This table covers 12 crystals that contain rubidium. It gives their effective electron mass and band gap, calculated with PBE. The program was CP2K 2026.2.

\begin{tabular}{lrrr}
\hline
crystal & structure & electron mass (mₑ) & band gap (eV) \\
\hline
Rb2HfF6 & P-3m1 & 0.532 & 7.2 \\
Rb2ZrF6 & P-3m1 & 2.768 & 6.8 \\
Rb3NaMg4F12 & Im-3m & 0.477 & 6.6 \\
RbKGeF6 & P3m1 & 0.662 & 5.7 \\
Rb2GeF6 & P-3m1 & 0.666 & 5.6 \\
Cs4RbF5 & C2/m & 0.598 & 5.3 \\
CsRbLi4Cl6 & C2/m & 0.436 & 5.2 \\
Rb2SnF6 & P-3m1 & 0.723 & 5.0 \\
Rb2ClF & Pma2 & 0.469 & 4.6 \\
Cs7RbPb2Cl12 & R32 & 1.318 & 4.3 \\
RbKSeBr6 & P4/nmm & 0.408 & 1.6 \\
Rb2PtBr3Cl3 & R3m & 0.707 & 1.5 \\
\hline
\end{tabular}

The largest effective electron mass belongs to Rb2ZrF6, at 2.768 mₑ. The smallest effective electron mass belongs to RbKSeBr6, at 0.408 mₑ. In this table the effective electron mass and the band gap show no clear relation.

Expect the PBE band gaps to be smaller than measured values.